For 12 crystals of space group Amm2, the density and density of states near the Fermi level given below were calculated with PBEsol in VASP.

```
crystal	density (g/cm³)	DOS within 0.2 eV of the Fermi level (states/eV per atom)
Y2Re4SiGeC2	11.159	0.47
Co3Rh3W2	13.993	0.67
TiCo4Ir2W	14.412	0.79
Co3Ni3W2	13.235	0.79
Nb3V2N5	7.660	0.15
TiAl2CoNi2	6.378	0.64
Zr3Hf3Al2N2	8.856	0.52
VWB2	11.108	0.44
In2Cu3Bi	9.152	0.34
Sc3InSe2O4	5.247	0.08
Ni3Ag3Sn2	10.011	0.56
CaMg5GeSnO2	3.860	0.12
```

Crystals with a higher density of states near the Fermi level tend to have a higher density as well. Compared with VWB2, TiAl2CoNi2 has a higher density of states near the Fermi level (0.64 states/eV per atom against 0.44 states/eV per atom) but a lower density (6.378 g/cm³ against 11.108 g/cm³), contrary to the trend.